Using GPAW and LDA, the band gaps were calculated for 13 crystals that contain sulfur. The results are tabulated below. Before these calculations, all structures were relaxed with HSE06. The mean atomic mass column follows from the formula of each crystal and is included for reference.

| crystal | structure | band gap (eV) | mean atomic mass (u) |
|---|---|---|---|
| BeS | P4_2/mnm | 4.518 | 20.5 |
| Mg5TeS4 | I4/m | 1.940 | 37.7 |
| ZnS | wurtzite | 1.899 | 48.7 |
| Sc2TeS2 | Immm | 0.748 | 56.3 |
| AlGaTeS2 | Imm2 | 1.868 | 57.7 |
| AlGaTeS2 | Pmm2 | 2.129 | 57.7 |
| AgGaS2 | I-42d | 0.868 | 60.4 |
| GaCd2CuS4 | I-42m | 0.427 | 60.8 |
| Zn3TeS2 | Cmc2_1 | 1.507 | 64.6 |
| In2TeS4 | I4/m | 1.376 | 69.4 |
| NaAlHg2S4 | I-42m | 0.875 | 72.4 |
| AlAgHg2S4 | I-42m | 0.394 | 83.0 |
| Ba2Ca2BiAsS | I4mm | 0.427 | 95.8 |

Taken as a whole, the entries with a larger band gap show a lower mean atomic mass in most cases. One departure concerns Zn3TeS2 and Sc2TeS2. The band gap is 1.507 eV for Zn3TeS2 and 0.748 eV for Sc2TeS2, while the mean atomic mass is 64.6 u and 56.3 u respectively, so the mean atomic mass of Zn3TeS2 is higher despite the larger band gap. The band gap is largest for BeS and smallest for AlAgHg2S4, with values of 4.518 eV and 0.394 eV respectively. Band gaps calculated with LDA are usually smaller than measured ones.